Using GPAW 26.7.0 at the SCAN level, the effective electron mass and minimum direct gap were computed for 9 crystals of three elements, and the table below reports them. Structural relaxation was carried out earlier with PBE, and the relaxed structures served as input for these calculations. Unlike the other columns, the mean atomic mass comes from the formula of each crystal rather than from the calculations.

| crystal | electron mass (mₑ) | minimum direct gap (eV) | mean atomic mass (u) |
|---|---|---|---|
| Al3GaS6 (R3) | 0.715 | 2.49 | 34.3 |
| SrMg2Sb2 (P-3m1) | 0.312 | 1.96 | 76.0 |
| MgHg3S4 (Amm2) | 0.060 | 0.41 | 94.3 |
| SrMg2As2 (P-3m1) | 0.375 | 2.09 | 57.2 |
| Rb2SnF6 (P-3m1) | 0.695 | 5.99 | 44.8 |
| SrMg2Bi2 (P-3m1) | 0.046 | 0.67 | 110.8 |
| CrRuO3 (R3c) | 1.782 | 0.70 | 40.2 |
| ZrSiO4 (F-43m) | 0.664 | 5.38 | 30.6 |
| SnSiO4 (F-43m) | 0.487 | 3.48 | 35.1 |

Of the crystals in the table, CrRuO3 has the largest effective electron mass, at 1.782 mₑ, and SrMg2Bi2 the smallest effective electron mass, at 0.046 mₑ. Across the table, crystals with a larger effective electron mass mostly have a lower mean atomic mass, although the link is not strict. Not every pair fits the tendency. The effective electron mass of CrRuO3 (1.782 mₑ) is larger than that of ZrSiO4 (0.664 mₑ), but the mean atomic mass of CrRuO3, 40.2 u, is higher than the 30.6 u found for ZrSiO4. A mean effective electron mass of 0.198 mₑ is found for the 4 crystals that contain magnesium, and one of 0.869 mₑ for the remaining crystals.